The values below are calculated, not measured. They give the density of states near the Fermi level, substitution energy and change in volume per atom of 11 cadmium-doped crystals, from r2SCAN+rVV10 runs in the unnamed plane-wave code.

| crystal | crystal structure | defect | DOS within 0.4 eV of the Fermi level (states/eV per atom) | substitution energy (eV) | change in volume (%) |
|---|---|---|---|---|---|
| Fe | fcc | Cd-doped, cell of 27 atoms | 0.8 | 1.096 | 2.124 |
| Ta2Si | I4/mcm | Cd-doped, cell of 24 atoms | 0.5 | 2.505 | 0.618 |
| SnO | P4/nmm | Cd-doped, cell of 32 atoms | 0.0 | 0.578 | -1.769 |
| TiAg | P4/nmm | Cd-doped, cell of 32 atoms | 0.5 | -0.113 | 0.490 |
| Ge3Sb2Se6 | R3m | Cd-doped, cell of 33 atoms | 0.1 | -1.410 | -0.743 |
| Ti2Al2NiCu2Ir | P-4m2 | Cd-doped, cell of 32 atoms | 0.5 | 1.335 | 2.055 |
| AlAs | NiAs type | Cd-doped, cell of 48 atoms | 0.2 | 1.194 | 1.186 |
| AlFeCo2 | Heusler | Cd-doped, cell of 32 atoms | 0.5 | 2.871 | 1.788 |
| Mg3Sc2Ru | P4/mmm | Cd-doped, cell of 54 atoms | 0.4 | -0.238 | -0.401 |
| ZrAg5 | P4/mmm | Cd-doped, cell of 24 atoms | 0.5 | -0.211 | 0.598 |
| AlNi7 | Fm-3m | Cd-doped, cell of 32 atoms | 1.0 | 2.410 | 1.690 |

Cd-doped AlFeCo2 has the highest substitution energy in the table, 2.871 eV. Cd-doped Ge3Sb2Se6 has the lowest, -1.410 eV. In most cases, a crystal with a larger change in volume per atom also has a higher substitution energy. This is a tendency, not a law. Compare Cd-doped Fe and Cd-doped Ta2Si: change in volume per atom 2.124 % and 0.618 %, substitution energy 1.096 eV and 2.505 eV. Here the crystal with the larger change in volume per atom has the lower substitution energy, against the trend.

Each defect is neutral, and its energy is for exchange of atoms with the pure elements.